### Table of minimum direct gap and electron affinity for films that contain aluminium

The 7 films that contain aluminium in the table are listed with their minimum direct gap and electron affinity. These were obtained from calculations with HSE06 in VASP 6.6.1. The geometries come from an earlier relaxation with PBEsol.

\begin{tabular}{lrrrr}
\hline
crystal & crystal structure & film & minimum direct gap (eV) & electron affinity (eV) \\
\hline
Al2GaSb3(11-20) & P3m1 & 6.5 Å & 0.8 & 4.743 \\
Al3Sb2P(110) & Cmc2\_1 & 12.5 Å & 1.9 & 3.700 \\
AlGaInSb3(11-20) & P3m1 & 6.7 Å & 0.9 & 4.541 \\
Al4SbAs3(10-10) & – & 14 Å, Sb at the surface & 1.5 & 3.539 \\
Al2TeC(11-20) & R3m & 7.3 Å & 1.6 & 3.620 \\
Al3GaSb4(11-20) & R3m & 8.7 Å & 1.7 & 3.937 \\
Al3InBi3As(010) & Cm & 11.1 Å & 1.1 & 3.958 \\
\hline
\end{tabular}

The largest electron affinity belongs to Al2GaSb3(11-20) (4.743 eV), the smallest electron affinity to Al4SbAs3(10-10) (3.539 eV). In most cases, a crystal whose minimum direct gap is larger has a smaller electron affinity.

Al3Sb2P(110) and Al4SbAs3(10-10) run against this tendency. Al3Sb2P(110) has the larger minimum direct gap, 1.9 eV against 1.5 eV, but its electron affinity, 3.700 eV, is larger than the 3.539 eV of Al4SbAs3(10-10). The 3 crystals that contain gallium have a mean electron affinity of 4.407 eV. The others have a mean of 3.704 eV.